## Maximum atomic spin moment, formation energy and volume per atom across crystals of space group R-3m

Below are the maximum atomic spin moment, formation energy and volume per atom of 15 crystals of space group R-3m. None of these numbers are measured. They come from PBEsol calculations done in VASP. The mean atomic mass in the table is not a calculated result. It follows directly from the formula.

```
crystal     mean atomic mass (u)  max. spin moment of an atom (μB)  formation energy (eV/atom)  volume per atom (Å³)
TiVO4                      27.13                             1.035                      -2.528                  8.88
MgCr4O8                    27.71                             2.640                      -2.036                 10.48
MgMn4O8                    28.62                             2.431                      -1.884                 10.31
CaMn4O8                    29.83                             2.397                      -2.005                 11.65
Li4TaCo3O8                 32.09                             2.671                      -1.776                  8.98
BaMn4O8                    37.31                             2.381                      -2.018                 13.21
Ni3Ag2SbO8                 45.83                             0.770                      -0.802                 11.31
Mn6GaInC2                  53.82                             1.483                      -0.115                 11.08
Fe3Ni                      56.56                             2.458                       0.035                 11.02
Ni2Cu3                     61.60                             0.350                       0.011                 10.91
Co4Rh                      67.73                             1.714                       0.083                 11.22
Co2Ni2Pd                   68.33                             1.763                       0.089                 11.40
ErNbO2                     73.04                             2.348                      -2.319                 11.75
Co3Sn2Se2                  81.74                             0.288                      -0.280                 16.02
BaNiSe2                    88.49                             1.111                      -0.800                 23.49
```

The volume per atom and the mean atomic mass broadly move together here. A larger volume per atom usually means a higher mean atomic mass, though not in every case. The trend does not hold everywhere. CaMn4O8 has a larger volume per atom than Ni2Cu3 (11.65 Å³ vs. 10.91 Å³), and still its mean atomic mass (29.83 u) is lower than that of Ni2Cu3 (61.60 u). A similar volume per atom does not mean a similar mean atomic mass. CaMn4O8 has 11.65 Å³ and ErNbO2 has 11.75 Å³, yet the mean atomic masses are 29.83 u and 73.04 u.